# Computed band gaps of selected crystals of three elements

We computed the band gaps of 10 crystals of three elements with MS0 in VASP. The values are listed below. The geometries entering these calculations come from a prior relaxation with r2SCAN+D3(BJ). Unlike the other columns, the mean atomic mass does not come from the calculations but simply from the formula.

```
crystal	structure	mean atomic mass (u)	band gap (eV)
ZrHfS4	P-3m1	66	1.25
HfPtS4	P-3m1	84	0.93
ZnH6C2	P2_1/c	11	4.81
SnTeSe	P2_1/m	108	0.00
ZnSi2H6	P2_1/c	14	3.02
TiTeSe	P2_1/m	85	0.00
HfSnS4	P-3m1	71	1.44
Te6H2C7	P-1	57	0.49
ZnGe2H6	P2_1/c	24	2.95
H2C7S6	P-1	19	1.62
```

Looking down the table, one sees that the band gap mostly runs opposite to the mean atomic mass: crystals with a higher mean atomic mass usually have a smaller band gap. The trend does not hold for HfSnS4 and Te6H2C7. Although HfSnS4 has the higher mean atomic mass of the two (71 u against 57 u), its band gap is larger than that of Te6H2C7 (1.44 eV against 0.49 eV). If the table is split into the 3 crystals that contain zinc and the others, the mean band gap is 3.59 eV for the first group and 0.82 eV for the second.